Computed mean nearest-neighbour distance and net spin moment per atom of films that contain gallium

This memo covers 13 films that contain gallium. For each, mean nearest-neighbour distance and net spin moment per atom were calculated with PBE, using the unnamed code.

| crystal | crystal structure | film | mean nearest-neighbour distance (Å) | net moment per atom (μB) |
|---|---|---|---|---|
| GaMo4S8(001) | F-43m | 4.9 Å | 2.33 | 0.07 |
| Mg2Ti2GaTlAg2(110) | – | 10 Å, Ga at the surface | 2.82 | 0.06 |
| Ti2AlGa(110) | – | 8 Å, Ga at the surface | 2.78 | 0.12 |
| Y5Mn5Al3Ga2(100) | – | 10 Å, Ga at the surface | 2.64 | 0.89 |
| GaCoAgO3(100) | Pmn2_1 | 8.0 Å | 1.97 | 0.50 |
| Ga2Fe3Ni3(111) | – | 8 Å, Ni at the surface | 2.50 | 1.09 |
| Ga2Fe3Co5(110) | – | 10 Å, Ga at the surface | 2.42 | 1.51 |
| GaFe3(111) | – | 8 Å, Fe at the surface | 2.52 | 1.80 |
| Ga3CoPt2(001) | – | 8 Å, Co at the surface | 2.46 | 0.18 |
| Mn3Ga2Fe3(111) | – | 8 Å, Mn at the surface | 2.57 | 2.16 |
| Mn2AlGa(110) | Pmmm | 13.0 Å | 2.62 | 1.29 |
| Ga2Fe3Pt3(111) | – | 8 Å, Pt at the surface | 2.56 | 1.03 |
| Mn3Ga2InNi6(10-10) | P-3m1 | 3.6 Å | 2.39 | 1.13 |

The net spin moment per atom ranges from 0.06 μB for Mg2Ti2GaTlAg2(110) to 2.16 μB for Mn3Ga2Fe3(111). There is no clear trend between the net spin moment per atom and the mean nearest-neighbour distance here. For crystals that contain iron (5 of them), the average net spin moment per atom is 1.52 μB. For the others it is 0.53 μB.